## Calculated density of states near the Fermi level, change in volume per atom and distance to the site's neighbours of point defects in crystals that contain germanium

For 13 point defects in crystals that contain germanium, we calculated the density of states near the Fermi level, change in volume per atom and distance to the site's neighbours with PBEsol in Quantum ESPRESSO, and the results are collected in the table below.

```
crystal      crystal structure    defect  DOS within 0.4 eV of the Fermi level (states/eV per atom)  change in volume (%)  mean distance to neighbours (Å)
Si2GeC                    P3m1   12.5% B                                                      0.152                  1.45                           2.0347
Si5Ge2C3                 I-4m2    20% In                                                      0.159                  7.13                           2.1902
Ni4Si3Ge                  Amm2  16.7% Al                                                      0.233                  0.56                           2.4033
MnCo2Ge                Heusler   12.5% V                                                      0.453                  0.45                           2.4190
Ti3Co3SiGe2              P-62m  16.7% As                                                      0.794                 -0.13                           2.5056
Ni3PtSiGe                 P3m1  16.7% Pd                                                      0.489                 -0.27                           2.5381
WMoSi3Ge                    Cm    25% Ga                                                      0.220                  0.01                           2.6473
Ti4Si7Ge                    C2  4.76% Al                                                      0.377                  0.80                           2.6920
WSiGe                     Pmmn  12.5% Zr                                                      0.252                  2.22                           2.7048
SiGeSn2                    R3m    25% Sb                                                      0.261                  3.83                           2.7605
Pd3Pt3Si2Ge               Amm2  16.7% Cd                                                      0.187                  1.86                           2.8201
Y4Ge3                    I-43d  16.7% As                                                      0.591                 -0.86                           3.0257
NaAlGe                  P4/nmm    25% Hf                                                      0.439                 -6.59                           3.1827
```

At 0.794 states/eV per atom, the density of states near the Fermi level of Ti3Co3SiGe2 with 16.7% As is the highest in the table. That of Si2GeC with 12.5% B, 0.152 states/eV per atom, is the lowest. With few exceptions, the density of states near the Fermi level is lower where the change in volume per atom is larger. One departure from this trend involves Ti3Co3SiGe2 with 16.7% As and NaAlGe with 25% Hf: although the change in volume per atom of Ti3Co3SiGe2 with 16.7% As is larger (-0.13 % versus -6.59 %), its density of states near the Fermi level, 0.794 states/eV per atom, is higher than that of NaAlGe with 25% Hf, 0.439 states/eV per atom. For the 10 entries that contain silicon, the mean density of states near the Fermi level is 0.312 states/eV per atom, against 0.494 states/eV per atom for the others.